The table below lists the degree of spin polarisation near the Fermi level and net spin moment per atom of 11 crystals that contain antimony, calculated with LDA in GPAW. Structural relaxation was carried out separately, with PBEsol, before the present calculations.

| crystal | degree of spin polarisation (%) | net moment per atom (μB) |
|---|---|---|
| BaMn2Sb2 (I4/mmm) | 33 | 1.3 |
| MnSb (NiAs type) | 40 | 1.3 |
| CaMn2Sb2 (P-3m1) | 35 | 1.1 |
| MnNi2Sb (P6_3/mmc) | 11 | 1.0 |
| FeSbO3 (R3c) | 47 | 0.9 |
| FeNi6Sb (P4/mmm) | 46 | 0.6 |
| FePd6Sb (P4/mmm) | 46 | 0.6 |
| CrMoBiSb3 (Pm) | 17 | 0.5 |
| CaTiCd4Sb4 (P2/m) | 65 | 0.2 |
| VPb2SbO6 (Amm2) | 80 | 0.1 |
| Ba2VSbO6 (P4/mmm) | 67 | 0.1 |

In most cases, a crystal with a larger net spin moment per atom has a lower degree of spin polarisation near the Fermi level. Comparing MnSb with CrMoBiSb3 gives a counterexample. The net spin moment per atom is larger for MnSb (1.3 μB against 0.5 μB), while the degree of spin polarisation near the Fermi level is higher (40 % against 17 %). The same departure is seen for BaMn2Sb2 relative to MnNi2Sb. Although BaMn2Sb2 has the larger net spin moment per atom (1.3 μB against 1.0 μB for MnNi2Sb), its degree of spin polarisation near the Fermi level, 33 %, is higher than that of MnNi2Sb, which is 11 %.